**Computed electron affinity, band gap and ionisation energy for films that contain tellurium**

Using GPAW with PBE, the electron affinity, band gap and ionisation energy were computed for 16 films that contain tellurium. The table below summarises the results. The crystal structures had been relaxed with PBEsol before these calculations were made.

| crystal | crystal structure | film | electron affinity (eV) | band gap (eV) | ionisation energy (eV) |
|---|---|---|---|---|---|
| Hg2TeS(11-20) | P3m1 | 6.6 Å | 4.2 | 1.196 | 5.4 |
| TeSe(100) | C2 | 22.3 Å | 4.7 | 0.256 | 4.9 |
| HgCdTe2(100) | Pmn2_1 | 9.2 Å | 3.9 | 1.266 | 5.2 |
| NaInTe2(101) | I4/mcm | 10.8 Å | 4.0 | 0.935 | 4.9 |
| Sc2Ge2Te3Se2(010) | Cm | 11.4 Å | 3.8 | 0.852 | 4.7 |
| HgTe(110) | zinc blende | 9.2 Å | 4.2 | 0.693 | 4.9 |
| ZnSnTeSe(11-20) | R3m | 10.2 Å | 3.7 | 1.046 | 4.8 |
| InAuTe2(11-20) | R3m | 4.5 Å | 3.7 | 1.379 | 5.1 |
| Sb2Te2Se(010) | C2/m | 6.3 Å | 4.1 | 0.304 | 4.4 |
| Pb3TeSe2(110) | I4/mmm | 9.3 Å | 3.8 | 0.547 | 4.3 |
| Mg4TeSeS2(11-20) | P3m1 | 6.3 Å | 3.2 | 2.604 | 5.8 |
| Zn2HgTe2Se(100) | Imm2 | 8.6 Å | 3.9 | 1.234 | 5.2 |
| ZnTe(110) | zinc blende | 15.0 Å | 3.4 | 1.728 | 5.1 |
| Zn3Te2S(10-10) | – | 11 Å, S at the surface | 3.9 | 1.442 | 5.4 |
| SiTe2(110) | I-42d | 11.1 Å | 4.1 | 0.971 | 5.1 |
| Zn2TeS(11-20) | R3m | 6.1 Å | 3.6 | 1.852 | 5.5 |

The band gap ranged from 0.256 eV for TeSe(100) to 2.604 eV for Mg4TeSeS2(11-20). Crystals with a larger band gap tended to have a higher ionisation energy as well. Compared with Hg2TeS(11-20), ZnTe(110) had a larger band gap, 1.728 eV against 1.196 eV, and yet a lower ionisation energy, 5.1 eV against 5.4 eV, contrary to the tendency. A mean band gap of 1.774 eV was found for the 4 crystals that contain sulfur, against 0.934 eV for the rest.